### The electron affinity, ionisation energy and minimum direct gap of sheets that contain antimony from calculation

For 7 sheets that contain antimony, the electron affinity, ionisation energy and minimum direct gap listed in the table are results of calculations carried out with CP2K 2026.2 at the LDA level. Before these calculations, all structures were relaxed using r2SCAN+D3(BJ).

| crystal | form | electron affinity (eV) | ionisation energy (eV) | minimum direct gap (eV) |
|---|---|---|---|---|
| SbBr3 | 3 layers | 4.4 | 7.0 | 2.6 |
| Bi2Sb2Te5Se | 3 layers | 4.8 | 5.2 | 0.3 |
| Bi3SbTe6 | 2 layers | 4.7 | 5.3 | 0.6 |
| Sb6Te7Se2 | 2 layers | 4.7 | 5.2 | 0.5 |
| BiSb5Te9 | 2 layers | 4.6 | 5.1 | 0.5 |
| Bi5SbTe9 | single layer | 4.7 | 5.4 | 1.1 |
| In2Bi2Sb2Te9 | 2 layers | 5.0 | 5.3 | 0.4 |

The data suggest that the minimum direct gap is generally smaller in crystals whose electron affinity is larger. One pair that goes against it is Bi5SbTe9 and BiSb5Te9. Although Bi5SbTe9 has the larger electron affinity, 4.7 eV compared with 4.6 eV, its minimum direct gap of 1.1 eV is larger than the 0.5 eV of BiSb5Te9.